# Calculated surface energy and mean nearest-neighbour distance of films with (001) faces

Listed are 11 films with (001) faces and their surface energy and mean nearest-neighbour distance. The calculations used SevenNet-0 and were carried out in SevenNet.

| crystal | crystal structure | film | surface energy (J/m²) | mean nearest-neighbour distance (Å) |
|---|---|---|---|---|
| BaSe(001) | rock salt | 13.3 Å | 0.2 | 3.29 |
| Cd(001) | fcc | 13.5 Å | 0.4 | 3.17 |
| CaI2(001) | Pnnm | 4.5 Å | 0.1 | 3.05 |
| RhRu(001) | C2/m | 16.5 Å | 2.2 | 2.61 |
| ZrNi(001) | Cmcm | 8.0 Å | 1.7 | 2.56 |
| Co(001) | fcc | 6.9 Å | 2.3 | 2.48 |
| CoCu(001) | P2/m | 14.2 Å | 1.5 | 2.44 |
| SnF2(001) | P4_12_12 | 8.5 Å | 0.0 | 2.11 |
| HfO2(001) | rutile | 9.7 Å | 1.7 | 1.98 |
| HfTiO4(001) | P2/c | 7.6 Å | 1.1 | 1.94 |
| TiO2(001) | C2/m | 12.5 Å | 0.4 | 1.87 |

Knowing the mean nearest-neighbour distance of a crystal here says little about its surface energy. The surface energy is highest for Co(001), at 2.3 J/m², and lowest for SnF2(001), at 0.0 J/m².